Crystals of space group Amm2 that contain oxygen: band gaps

I ran r2SCAN calculations in VASP for 10 crystals of space group Amm2 that contain oxygen, and the table collects their band gaps. All structures come from an earlier relaxation with PBEsol. The mean atomic mass column comes from the chemical formula alone.

| crystal | mean atomic mass (u) | band gap (eV) |
|---|---|---|
| NaLaZr2O6 | 44 | 3.97 |
| PbZrO3 | 69 | 3.11 |
| HfSnPb2O6 | 81 | 2.83 |
| Sr2TiSnO6 | 44 | 2.79 |
| ZrSnPb2O6 | 72 | 2.76 |
| TiSnPb2O6 | 68 | 2.68 |
| NbGe2SbO6 | 46 | 1.92 |
| TiWO5 | 45 | 0.00 |
| TaWO5 | 64 | 0.00 |
| IrWO5 | 65 | 0.00 |

Between band gap and mean atomic mass there is no clear pattern in this table. In the series TiSnPb2O6 2.68 eV, ZrSnPb2O6 2.76 eV, HfSnPb2O6 2.83 eV, only one element changes, moving down its group, and the band gap goes up every time. Not every crystal here is known to be makeable. Calculations like these don't answer that question, and some of the crystals exist only on paper.